# Table of mean nearest-neighbour distance and maximum zone-centre phonon frequency without LO shift for crystals that contain tungsten

Calculated values of mean nearest-neighbour distance and maximum zone-centre phonon frequency without LO shift are given for 12 crystals that contain tungsten. All calculations were carried out in SevenNet at the SevenNet-l3i5 level.

```
crystal	mean nearest-neighbour distance (Å)	max. phonon at Γ, no LO shift (cm⁻¹)
WSi2 (P6_222)	2.5760	365.68
RuW3CN3 (P3m1)	2.1092	723.69
Hf2TaWO8 (Cmm2)	2.0372	748.89
Li2WO4 (spinel)	1.9223	878.64
TaWMo2P4 (P-6m2)	2.3586	461.16
Ag3W4 (Fmm2)	2.7344	210.80
RuWMoB2 (Cmmm)	2.1589	657.14
W2MoSi5Ge (Cm)	2.6232	467.88
V7WCN5 (Amm2)	2.0101	716.96
Hf3WO8 (Immm)	2.0865	722.12
WMoN2 (Pmma)	2.1883	552.27
NiW2 (fluorite)	2.4992	228.15
```

When the crystals are compared in pairs, the one with the higher maximum zone-centre phonon frequency without LO shift usually has the smaller mean nearest-neighbour distance. This does not hold for RuW3CN3 compared with V7WCN5. With a higher maximum zone-centre phonon frequency without LO shift, 723.69 cm⁻¹ versus 716.96 cm⁻¹, RuW3CN3 nonetheless has a larger mean nearest-neighbour distance, 2.1092 Å versus 2.0101 Å. Similarly, the results for W2MoSi5Ge and NiW2 do not fit the tendency. With 467.88 cm⁻¹ and 228.15 cm⁻¹, respectively, the maximum zone-centre phonon frequency without LO shift is higher for W2MoSi5Ge, but the mean nearest-neighbour distance of W2MoSi5Ge, 2.6232 Å, is larger than that of NiW2, 2.4992 Å. Separating the 3 crystals that contain oxygen from the others gives mean maximum zone-centre phonon frequencies without LO shift of 783.22 cm⁻¹ and 487.08 cm⁻¹, respectively. The lowest maximum zone-centre phonon frequency without LO shift was calculated for Ag3W4, 210.80 cm⁻¹, whereas Li2WO4 reaches the highest maximum zone-centre phonon frequency without LO shift in the set, 878.64 cm⁻¹.